Table of mean nearest-neighbour distance and density for crystals that contain cobalt

The table gives calculated values for 10 crystals that contain cobalt. It shows the mean nearest-neighbour distance and density. We used r2SCAN in the unnamed code for all of them.

```
crystal        structure  mean nearest-neighbour distance (Å)  density (g/cm³)
Al6CoRh3Ru2         Pmmm                               2.5374              7.8
Nb3Al5Co4             Pm                               2.5959              6.5
Fe5Co4Pd          P4/mmm                               2.4748              8.6
Co2NiS4           spinel                               2.1827              5.0
Hf4Co7Ge6          Im-3m                               2.4888             11.0
TaNbCo6            P-6m2                               2.4563             11.2
TiAlCoRu           F-43m                               2.5618              7.5
CoAu5Sn6           P-3m1                               2.7399             11.2
NbCo2        cubic Laves                               2.4956              9.4
In3Co4Au           P-6m2                               2.5769              9.4
```

The density does not tell us much about the mean nearest-neighbour distance in this table. There is no clear pattern.